I calculated the minimum direct gaps of 13 crystals that contain silicon with PBE0, running VASP, and set out the values in the table below. The crystal structures used here had previously been relaxed with PBEsol. I have included the mean atomic mass for reference. It is taken from the formula, not computed.

```
crystal           mean atomic mass (u)  minimum direct gap (eV)
SiO2 (C2)                         20.0                     8.30
Si3N4 (Fd-3m)                     20.0                     5.54
TiSi3O8 (C2/m)                    21.7                     4.37
TiSi2O6 (C2)                      22.2                     6.86
Si2GeO6 (C2)                      25.0                     7.41
YScSi2O7 (C2)                     27.5                     7.57
Si9Ge (I-4m2)                     32.5                     1.73
Si5Ge (I-4m2)                     35.5                     1.84
SiGeSn2O8 (Pmmm)                  38.8                     3.69
CoSi (P2_13)                      43.5                     0.47
Si2PbN4 (Imma)                    45.6                     1.98
Hf2TiSiO8 (Cmm2)                  46.7                     4.50
SiGe5 (P3m1)                      65.2                     1.73
```

- No crystal in the table exceeds SiO2 in minimum direct gap (8.30 eV), and none falls below CoSi (0.47 eV).
- Looking down the table, I see that the crystals with a larger minimum direct gap mostly show a lower mean atomic mass.
- I note an exception in Hf2TiSiO8 and Si9Ge. Although Hf2TiSiO8 has a larger minimum direct gap (4.50 eV) than Si9Ge (1.73 eV), its mean atomic mass of 46.7 u is higher than the 32.5 u found for Si9Ge.
- I find another exception in YScSi2O7 and Si3N4. With a minimum direct gap of 7.57 eV, YScSi2O7 exceeds Si3N4 (5.54 eV), but the mean atomic mass of YScSi2O7, 27.5 u, is higher than the 20.0 u found for Si3N4.
- The mean minimum direct gap is 6.10 eV for the 7 crystals that contain oxygen and 2.21 eV for all the others.